### Volume per atom, band gap and density of crystals that contain cadmium, calculated values

For 12 crystals that contain cadmium, we calculated the volume per atom, band gap and density with PBEsol, using Quantum ESPRESSO. The results are given below.

| crystal | structure | volume per atom (Å³) | band gap (eV) | density (g/cm³) |
|---|---|---|---|---|
| CdSnS2 | P-4m2 | 28.55 | 0.5 | 4.3 |
| CdSe | R3m | 28.25 | 0.5 | 5.6 |
| Cd4TeSe3 | P6_3mc | 29.71 | 0.5 | 5.7 |
| Mg2ZnCdO4 | C2/m | 10.40 | 1.8 | 5.8 |
| KLaCd2O4 | P4/mmm | 15.97 | 0.0 | 6.1 |
| ZnCdHgSe3 | P3m1 | 26.40 | 0.0 | 6.4 |
| CdNi2O4 | spinel | 10.76 | 0.0 | 6.5 |
| CdSnSe2 | R-3m | 24.23 | 0.0 | 6.7 |
| ZnCdHg2Te4 | Pmm2 | 32.85 | 0.0 | 6.9 |
| CdHg3Se4 | P-43m | 28.76 | 0.0 | 7.4 |
| BeCd2 | C2/c | 16.85 | 0.0 | 7.7 |
| CdNiSn2 | P-3m1 | 20.66 | 0.0 | 8.2 |

Where the density is higher, the band gap is usually smaller. Mg2ZnCdO4 departs from this trend. Its density is higher than that of CdSnS2 (5.8 g/cm³ against 4.3 g/cm³), yet its band gap is larger (1.8 eV against 0.5 eV). The density of Cd4TeSe3 (5.7 g/cm³) is close to that of Mg2ZnCdO4 (5.8 g/cm³), whereas their band gap differs clearly, 0.5 eV compared with 1.8 eV.

PBEsol usually gives band gaps smaller than measured values.